Calculations with PBEsol+DMFT, performed in w2dynamics, provide the band gap and maximum lasting d-shell moment of the 13 crystals that contain germanium gathered in the following table. Before these calculations, the crystal structures had been relaxed with HSE06. DMFT describes the paramagnet at 600 K.

\begin{tabular}{lrrr}
\hline
crystal & structure & band gap (eV) & max. lasting moment of a d shell (μB) \\
\hline
TiGeP2O & Cc & 0.93 & 0.000 \\
TiGeN2O & Cc & 3.74 & 0.000 \\
SrCoGe2O6 & C2/c & 3.01 & 2.885 \\
Hf4PdPt3Ge4 & P-43m & 0.85 & 0.000 \\
NbCoGe & half-Heusler & 1.03 & 0.045 \\
ZrMnIrGe & F-43m & 0.00 & 0.251 \\
TiPtGe & half-Heusler & 0.89 & 0.028 \\
RuGe & P2\_13 & 0.00 & 0.081 \\
Ti4PdPt3Ge4 & P-43m & 0.85 & 0.055 \\
ZrNiGe & half-Heusler & 0.63 & 0.020 \\
Zr4PdPt3Ge4 & P-43m & 0.95 & 0.019 \\
TiGeO4 & I-4 & 6.04 & 0.039 \\
TiNiGe & half-Heusler & 0.53 & 0.020 \\
\hline
\end{tabular}

There is no evident connection here between the maximum lasting d-shell moment and the band gap. If we separate the 4 crystals that contain oxygen from the rest, their mean band gap is 3.43 eV, against 0.64 eV for the others. Moving one element down its group does not shift the band gap in a single direction, as the series Ti4PdPt3Ge4 0.85 eV, Zr4PdPt3Ge4 0.95 eV, Hf4PdPt3Ge4 0.85 eV shows.

Calculations of this kind do not show whether all of these crystals can be made, and some of them exist only on paper.